Notes on crystals of space group P4/mmm: elastic constant C44, minimum optical phonon frequency and Poisson's ratio

The table below covers 11 crystals of space group P4/mmm. Its columns give the elastic constant C44, minimum optical phonon frequency and Poisson's ratio. None of these values was measured. They come from PET-OMAD-S calculations in UPET.

| crystal | C44 (GPa) | min. optical phonon at Γ (cm⁻¹) | Poisson's ratio |
|---|---|---|---|
| Ca2CdCuS4 | 21.2 | -108 | 0.293 |
| CaIn2Sn | 24.2 | 69 | 0.288 |
| InAg6Pb | 24.2 | 50 | 0.401 |
| Al2NiCu | 98.2 | 151 | 0.342 |
| Al2CuRu | 102.0 | 148 | 0.272 |
| TiAl | 109.6 | 268 | 0.259 |
| TiNbCN | 119.0 | 211 | 0.262 |
| VWSi2Ge2 | 153.0 | 153 | 0.196 |
| AlRh2W | 156.9 | 131 | 0.270 |
| TaNbRu6 | 161.6 | 115 | 0.310 |
| VPt | 173.1 | 176 | 0.246 |

Compare the minimum optical phonon frequency with the Poisson's ratio. On the whole, a higher minimum optical phonon frequency comes with a lower Poisson's ratio. Take Al2NiCu and CaIn2Sn. The minimum optical phonon frequency of Al2NiCu is higher, 151 cm⁻¹ against 69 cm⁻¹. But its Poisson's ratio is higher, 0.342 against 0.288. Also look at TiAl and VWSi2Ge2. With 268 cm⁻¹, TiAl has a higher minimum optical phonon frequency than VWSi2Ge2, which has 153 cm⁻¹. The Poisson's ratio does not follow. It is 0.259 for TiAl and 0.196 for VWSi2Ge2. So the Poisson's ratio of TiAl is higher. Of all crystals here, InAg6Pb has the highest Poisson's ratio: 0.401. VWSi2Ge2 has the lowest Poisson's ratio: 0.196.

In the phonon table, watch for negative numbers. Each one stands for an imaginary frequency. If any appear, the structure is not stable in this form.